**Crystals of space group R-3m that contain molybdenum, with calculated volume per atom and formation energy**

Listed here are 11 crystals of space group R-3m that contain molybdenum together with their volume per atom and formation energy. The values were computed with PET-OMAD-S in UPET 0.3.1. The column for mean atomic mass is obtained from the formula of each crystal and not from the calculations.

| crystal | mean atomic mass (u) | volume per atom (Å³) | formation energy (eV/atom) |
|---|---|---|---|
| ZrMoGe2 | 83.11 | 17.88 | -0.2322 |
| Nb2WMo2 | 112.31 | 16.22 | -0.0706 |
| TaMo3 | 117.20 | 15.84 | -0.0780 |
| WMo4 | 113.53 | 15.83 | 0.4042 |
| WMo3 | 117.92 | 15.44 | -0.0024 |
| TiMo3 | 83.93 | 15.25 | -0.1169 |
| ReMo | 141.08 | 15.05 | 0.2240 |
| IrMo | 144.09 | 14.63 | -0.1199 |
| Mo2N | 68.64 | 11.63 | -0.4732 |
| LiMoC2 | 31.73 | 10.14 | 0.5567 |
| AlMoN2 | 37.74 | 8.97 | -0.9040 |

The formation energy does not follow the mean atomic mass in any evident way here. The formation energy ranges from -0.9040 eV/atom for AlMoN2 to 0.5567 eV/atom for LiMoC2.